### Calculated mean nearest-neighbour distance and surface energy for films that contain niobium

The following mean nearest-neighbour distance and surface energy of 18 films that contain niobium were calculated with MACE at the MACE-MPA-0 level.

```
crystal          crystal structure    film  mean nearest-neighbour distance (Å)  surface energy (J/m²)
NbW(010)                      Cmme   9.2 Å                               2.7454                    2.7
NbTe2(010)                    C2/m   5.4 Å                               2.7070                    0.5
TiNbMo2(010)                  Imm2   8.9 Å                               2.6826                    2.4
TiNbRu2(110)                P4/mmm   6.5 Å                               2.6634                    2.2
KNbS2(11-20)              P6_3/mmc   5.1 Å                               2.6210                    0.7
NbAl2Ni(100)                 I-4m2   3.8 Å                               2.5004                    1.6
TaNbP2(11-20)                P-6m2  10.0 Å                               2.4967                    2.0
TaNbC2(11-20)                P-6m2   7.8 Å                               2.1648                    2.7
Nb2C(10-10)              CdI2 type   8.1 Å                               2.1488                    2.7
TaNb2N3(010)                  Amm2   8.8 Å                               2.1469                    2.5
HfNb2CN2(10-10)              P-3m1  10.9 Å                               2.1349                    2.2
Hf2Ti2NbC5(010)               Imm2   4.5 Å                               2.1294                    2.0
Ti2NbN3(010)                  Immm   4.3 Å                               2.1250                    1.4
Ta2NbN3(010)                  Amm2   5.9 Å                               2.1048                    2.5
ScNbB2(100)                 Pmn2_1   9.5 Å                               2.0776                    2.3
NbC(110)               zinc blende   5.1 Å                               2.0370                    1.9
NaNbO3(10-11)                  R-3   8.9 Å                               1.9769                    0.6
TiNb3O8(010)                  Cmmm   3.5 Å                               1.9693                    1.2
```

The mean nearest-neighbour distance ranges from 1.9693 Å for TiNb3O8(010) to 2.7454 Å for NbW(010). Knowing the surface energy of a crystal here says little about its mean nearest-neighbour distance.